Density of states near the Fermi level, band gap, Fermi velocity and volume per atom across crystals of space group R3m

We calculate the density of states near the Fermi level, band gap, Fermi velocity and volume per atom of 8 crystals of space group R3m with optB88-vdW, using VASP 6.6.1, and collect the results in the table below.

| crystal | DOS within 0.2 eV of the Fermi level (states/eV per atom) | band gap (eV) | mean Fermi velocity (×10⁵ m/s) | volume per atom (Å³) |
|---|---|---|---|---|
| InCuTe2 | 0.161 | 0.0 | 3.78 | 31.030 |
| ZnPtAs2 | 0.540 | 0.0 | 5.57 | 22.633 |
| ZnRuAs2 | 0.772 | 0.0 | 3.58 | 21.995 |
| TaS2 | 0.812 | 0.0 | 2.48 | 19.791 |
| CoCu2Pt | 0.851 | 0.0 | 3.64 | 12.921 |
| NiCu2Pt | 0.896 | 0.0 | 3.51 | 12.878 |
| Cu2PtIr | 0.990 | 0.0 | 3.36 | 13.801 |
| Cu2PtRh | 1.119 | 0.0 | 3.27 | 13.636 |

The largest volume per atom belongs to InCuTe2, with 31.030 Å³. At the other end, the volume per atom of NiCu2Pt is smallest, with 12.878 Å³. The density of states near the Fermi level and the volume per atom run in opposite directions, with a higher density of states near the Fermi level generally going with a smaller volume per atom. The tendency does not hold for Cu2PtIr and CoCu2Pt. With a density of states near the Fermi level of 0.990 states/eV per atom, Cu2PtIr exceeds CoCu2Pt (0.851 states/eV per atom) in this respect, but its volume per atom of 13.801 Å³ is larger than that of CoCu2Pt, which is 12.921 Å³.